A table of defect formation energy and maximum gap near the Fermi level for point defects in crystals that contain aluminium

The table gives calculated defect formation energy and maximum gap near the Fermi level for 18 point defects in crystals that contain aluminium. The calculations were done in VASP at the PBE level.

| crystal | crystal structure | defect | defect formation energy (eV) | max. gap near the Fermi level (eV) |
|---|---|---|---|---|
| Al2O3 | Pbcn | Li interstitial, cell of 41 atoms | 5.5 | 5.23 |
| YAlO3 | R32 | Y vacancy, cell of 39 atoms | 10.5 | 4.00 |
| ZnAl2O4 | spinel | Al-on-Zn antisite, cell of 28 atoms | −0.4 | 3.79 |
| LuAl3O6 | Cm | Al vacancy (site 2 of 3), cell of 29 atoms | 11.7 | 3.57 |
| AlGaO3 | C2/m | Ga vacancy, cell of 29 atoms | 9.3 | 3.26 |
| GaAlN2 | P3m1 | Al-on-Ga antisite (site 2 of 2), cell of 32 atoms | −1.9 | 2.73 |
| MgZnAl4O8 | F-43m | O vacancy (next to 3 Al and 1 Zn), cell of 27 atoms | 5.6 | 2.53 |
| AlGa2InO6 | R3 | In-on-Ga antisite (site 2 of 2), cell of 40 atoms | 1.2 | 2.42 |
| AlGa5N6 | Cm | Al-on-Ga antisite (site 1 of 5), cell of 24 atoms | −1.9 | 2.20 |
| Be2Al3GaO8 | Pm | O vacancy (site 5 of 8), cell of 41 atoms | 6.2 | 2.04 |
| AlGaIn2O6 | P-6m2 | Al-on-Ga antisite, cell of 40 atoms | −2.8 | 1.71 |
| Al4Bi2O9 | Pbam | O vacancy (site 3 of 4), cell of 29 atoms | 4.7 | 1.53 |
| InAlN2 | Pmn2_1 | In interstitial, cell of 33 atoms | 7.5 | 0.81 |
| AlInCu2O4 | P-3m1 | Al-on-In antisite, cell of 32 atoms | −4.1 | 0.80 |
| Al3GaIn2N6 | P3m1 | H interstitial, cell of 37 atoms | 1.5 | 0.53 |
| AlGaIn2N4 | Pm | Al vacancy, cell of 31 atoms | 8.8 | 0.43 |
| AlGaIn2P4 | R3m | P vacancy (next to 1 Ga and 3 In), cell of 31 atoms | 2.2 | 0.34 |
| Al6Sb2As3P | Cm | As vacancy (site 3 of 3), cell of 35 atoms | 4.0 | 0.22 |

Looking at the maximum gap near the Fermi level, the two ends are the Li interstitial in Al2O3 (5.23 eV) and the As vacancy in Al6Sb2As3P (0.22 eV). We looked for a link between the maximum gap near the Fermi level and the defect formation energy, but in this table there is no clear one. The maximum gap near the Fermi level is almost the same for the In interstitial in InAlN2 (0.81 eV) and the Al-on-In antisite in AlInCu2O4 (0.80 eV), while the defect formation energy differs clearly: 7.5 eV against −4.1 eV. For the 7 crystals in the table that contain indium, the mean maximum gap near the Fermi level comes to 1.01 eV. For all the others it is 2.83 eV. We consider neutral defects only, with energies taken relative to the pure elements as the source and sink of atoms.